For 11 zinc vacancies in crystals that contain sulfur, the maximum shift of a host atom and outward shift of the neighbours were calculated with PBE, using VASP, and are collected in the table that follows.

```
crystal	crystal structure	defect	max. shift of a host atom (Å)	mean outward shift of neighbours (Å)
Na2ZnS2	Ibam	Zn vacancy, cell of 29 atoms	0.758	0.182
ZnHgS2	P3m1	Zn vacancy (site 2 of 3), cell of 35 atoms	0.166	0.119
MgZn2Cd3S6	P3m1	Zn vacancy (site 2 of 2), cell of 35 atoms	0.240	0.116
MgZn2CdS4	P3m1	Zn vacancy (site 1 of 2), cell of 31 atoms	0.147	0.093
ZnCd3S4	P-43m	Zn vacancy, cell of 31 atoms	0.051	0.020
ZnHg2S3	P3m1	Zn vacancy, cell of 23 atoms	0.160	0.016
ZnCd2Se2S	Imm2	Zn vacancy, cell of 29 atoms	0.172	-0.010
Zn5CdSeS5	P3m1	Zn vacancy (site 1 of 5), cell of 35 atoms	0.201	-0.032
ZnS	R3m	Zn vacancy (site 3 of 5), cell of 29 atoms	0.075	-0.033
Zn4CdS5	R3m	Zn vacancy (site 1 of 4), cell of 29 atoms	0.204	-0.036
Zn6SeS5	P3m1	Zn vacancy (site 5 of 6), cell of 35 atoms	0.185	-0.151
```

No consistent connection between the outward shift of the neighbours and the maximum shift of a host atom can be discerned in these data. Of the crystals in the table, the Zn vacancy in Na2ZnS2 has the largest outward shift of the neighbours, at 0.182 Å, and the Zn vacancy in Zn6SeS5 the smallest, at −0.151 Å.